We calculated the Poisson's ratio and shear modulus of 9 crystals of space group P4/mmm that contain indium. The calculations used PBE and were run in the unnamed code. The formula alone gives the mean atomic mass. No calculation was needed for it.

| crystal | Poisson's ratio | mean atomic mass (u) | shear modulus (GPa) |
|---|---|---|---|
| GaInS2 | 0.3279 | 62.2 | 23.7 |
| InCu2Ag | 0.3832 | 87.4 | 25.2 |
| AlInPt5 | 0.3592 | 159.6 | 55.9 |
| In2TeSe | 0.2932 | 109.1 | 21.2 |
| MgIn3 | 0.3699 | 92.2 | 10.3 |
| YAlIn2 | 0.2727 | 86.4 | 31.4 |
| InPt5Pb | 0.3531 | 185.3 | 49.2 |
| InNi2Ag | 0.3223 | 85.0 | 51.9 |
| InFe2Co | 0.3289 | 71.4 | 56.3 |

The shear modulus is highest for InFe2Co (56.3 GPa) and lowest for MgIn3 (10.3 GPa). No clear link between the shear modulus and the mean atomic mass appears in these results.